The table gives the band gap and electron affinity calculated for 12 films that contain tellurium. The calculations were performed with CP2K 2026.2 at the PBE level. The structures used here were obtained from a preceding relaxation with PBEsol.

```
crystal            crystal structure    film  band gap (eV)  electron affinity (eV)
Sc2TeSe2(100)                  I-4m2   8.2 Å            0.3                   5.076
BiSbTe2Se(010)                    Cm   8.5 Å            0.4                   4.292
Pb5TeS4(110)                    I4/m   6.7 Å            0.8                   3.370
Ge4SnTe4Se(11-20)                R3m   8.4 Å            0.6                   3.978
InTe(101)                     I4/mcm   5.4 Å            0.5                   4.026
Ge2Sb2Te5(010)                    Cm  12.0 Å            0.4                   4.144
Sn2TeSe(11-20)                  R-3m   8.6 Å            0.5                   3.909
ScAlTeC(11-20)                   R3m   3.8 Å            1.4                   3.702
Pb2TeSe(110)                  Pmc2_1   9.5 Å            0.4                   4.009
ZnTe(10-10)                 wurtzite  14.8 Å            1.6                   3.225
Y2TeO6(10-11)                    R-3  14.7 Å            2.8                   3.125
CdPb3Te4(11-20)                 R-3m   4.5 Å            1.1                   3.405
```

- In most cases, the electron affinity is smaller where the band gap is larger.
- An exception is found for ScAlTeC(11-20) and Pb5TeS4(110). The band gap of ScAlTeC(11-20) is larger (1.4 eV against 0.8 eV), yet its electron affinity is larger (3.702 eV against 3.370 eV).
- The 5 crystals that contain selenium have a mean band gap of 0.4 eV, compared with 1.2 eV for the others.
- The largest band gap in the table is found for Y2TeO6(10-11) (2.8 eV), and the smallest for Sc2TeSe2(100) (0.3 eV).